For 10 crystals that contain oxygen, the elastic constant C11, volume per atom and Poisson's ratio were calculated with PBEsol in GPAW. The results are listed in the table below.

\begin{tabular}{lrrr}
\hline
crystal & C11 (GPa) & volume per atom (Å³) & Poisson's ratio \\
\hline
MgO (rock salt) & 297.5 & 9.4 & 0.19 \\
Zn3CdO4 (P3m1) & 169.8 & 12.8 & 0.39 \\
SiO2 (I-4m2) & 124.7 & 21.4 & 0.32 \\
Sr2ZrHfO6 (P4/mmm) & 359.6 & 14.0 & 0.25 \\
Al4CN2O (I-42m) & 239.2 & 10.9 & 0.27 \\
Ba2TiNbO6 (Fm-3m) & 328.6 & 13.1 & 0.25 \\
BaZr2PbO6 (P4/mmm) & 312.9 & 14.4 & 0.27 \\
LuBO3 (R-3c) & 296.6 & 11.2 & 0.32 \\
CaZn3O4 (P3m1) & 167.1 & 13.0 & 0.43 \\
Lu2Zr2O7 (Fd-3m) & 322.7 & 12.6 & 0.28 \\
\hline
\end{tabular}

- With some exceptions, the crystals with higher elastic constants C11 are those with lower Poisson's ratios.
- Compare Lu2Zr2O7 (elastic constant C11 322.7 GPa, Poisson's ratio 0.28) with MgO (elastic constant C11 297.5 GPa, Poisson's ratio 0.19). The elastic constant C11 is higher for Lu2Zr2O7, but the Poisson's ratio is higher, contrary to the tendency.
- Similar elastic constants C11 do not imply similar Poisson's ratios. MgO has an elastic constant C11 of 297.5 GPa and LuBO3 one of 296.6 GPa, yet their Poisson's ratios are 0.19 and 0.32.
- Averaged over the 3 crystals that contain zirconium, the elastic constant C11 is 331.7 GPa, compared with 231.9 GPa for the rest.

A calculated result does not establish that a crystal can be made, and some of the crystals considered here exist only on paper.